# Density, mean nearest-neighbour distance and formation energy across crystals that contain tantalum

Below are density, mean nearest-neighbour distance and formation energy of 11 crystals that contain tantalum. None of the values is measured. They were computed in the unnamed code with r2SCAN. Mean atomic mass comes from the chemical formula, not from the calculations.

| crystal | structure | density (g/cm³) | mean atomic mass (u) | mean nearest-neighbour distance (Å) | formation energy (eV/atom) |
|---|---|---|---|---|---|
| TaIr | P4/mmm | 19.56 | 186.6 | 2.795 | -0.64 |
| Ta5NbN6 | P-62m | 14.11 | 90.1 | 2.201 | -1.26 |
| TaSi3C4 | P3m1 | 5.76 | 39.2 | 1.919 | -0.16 |
| Ba3Ti2TaO9 | P-3m1 | 7.02 | 55.5 | 2.167 | -3.37 |
| TaPd | P4/nmm | 14.56 | 143.7 | 2.695 | -0.38 |
| Ta6Nb | C2/m | 15.50 | 168.4 | 2.846 | 0.00 |
| TaNbN2 | Amm2 | 11.79 | 75.5 | 2.198 | -1.28 |
| TaNi | P4/nmm | 13.96 | 119.8 | 2.571 | -0.24 |
| TaRh | P4/nmm | 14.71 | 141.9 | 2.614 | -0.45 |
| TaSi4C5 | P3m1 | 5.28 | 35.3 | 1.913 | -0.19 |
| TaNb5N6 | P-62m | 9.48 | 60.8 | 2.201 | -1.30 |

Sorting by mean nearest-neighbour distance roughly sorts by mean atomic mass too. The crystals with a larger mean nearest-neighbour distance mostly show a higher mean atomic mass. Ta6Nb goes against this trend. Its mean nearest-neighbour distance is larger than that of TaIr, 2.846 Å against 2.795 Å. Yet its mean atomic mass is lower, 168.4 u against 186.6 u. For mean nearest-neighbour distance, Ta6Nb leads with 2.846 Å. TaSi4C5 comes last with 1.913 Å.